Each row holds one of 9 crystals that contain gold, together with its mean nearest-neighbour distance, density and bulk modulus. The values come from PBE calculations run in the unnamed code.

| crystal | structure | mean nearest-neighbour distance (Å) | density (g/cm³) | bulk modulus (GPa) |
|---|---|---|---|---|
| Au7Pd | Fm-3m | 2.9190 | 17.529 | 143.85 |
| Au3Pt | Cu3Au type | 2.9040 | 18.843 | 163.62 |
| Ti3Au | Cu3Au type | 2.8804 | 8.367 | 133.42 |
| Au3Pt5 | I4/mmm | 2.8340 | 19.799 | 204.71 |
| Ga2Au | antifluorite | 2.6885 | 9.336 | 70.10 |
| Ni2AuSn | Pm-3m | 2.6524 | 11.983 | 142.49 |
| Al2Au | antifluorite | 2.6248 | 7.483 | 105.47 |
| GaAuGeSe4 | I-4 | 2.4608 | 6.003 | 32.55 |
| GaAuAsCl | I2_12_12_1 | 2.4253 | 5.604 | 29.64 |

A larger mean nearest-neighbour distance usually goes with a higher density in this table, with some exceptions. One exception is Au7Pd: its mean nearest-neighbour distance is larger than that of Au3Pt5 (2.9190 Å against 2.8340 Å), yet its density is lower, at 17.529 g/cm³ against 19.799 g/cm³. Ti3Au and Ni2AuSn form a further exception. The mean nearest-neighbour distance of Ti3Au, 2.8804 Å, is larger than the 2.6524 Å of Ni2AuSn, whereas the density of Ti3Au, 8.367 g/cm³, is lower than the 11.983 g/cm³ of Ni2AuSn. The largest mean nearest-neighbour distance in the table belongs to Au7Pd, at 2.9190 Å, and the smallest to GaAuAsCl, at 2.4253 Å.